Crystals with the antifluorite structure: Fermi velocity, lattice parameter a and density

The table below lists the Fermi velocity, lattice parameter a and density of 7 crystals with the antifluorite structure, calculated with PBE in SIESTA 5.4.2.

```
crystal  mean Fermi velocity (×10⁵ m/s)   a (Å)  density (g/cm³)
Ir2P                              9.544  5.5925           15.775
Hf2Ni                             2.672  6.1834           11.678
Cd2Pt                            10.987  6.4485           10.401
Cu2Au                             9.144  5.9254           10.346
Ga2Pt                             9.584  6.0353           10.108
In2Au                            11.892  6.6894            9.466
Si2Sn                            10.618  6.5824            4.073
```

The Fermi velocity ranges from 2.672 ×10⁵ m/s for Hf2Ni to 11.892 ×10⁵ m/s for In2Au. A larger lattice parameter a mostly goes with a higher Fermi velocity in this table. Compare Hf2Ni and Ir2P: the lattice parameter a is 6.1834 Å for Hf2Ni and 5.5925 Å for Ir2P, so Hf2Ni has the larger lattice parameter a. Its Fermi velocity, however, is lower: 2.672 ×10⁵ m/s against 9.544 ×10⁵ m/s.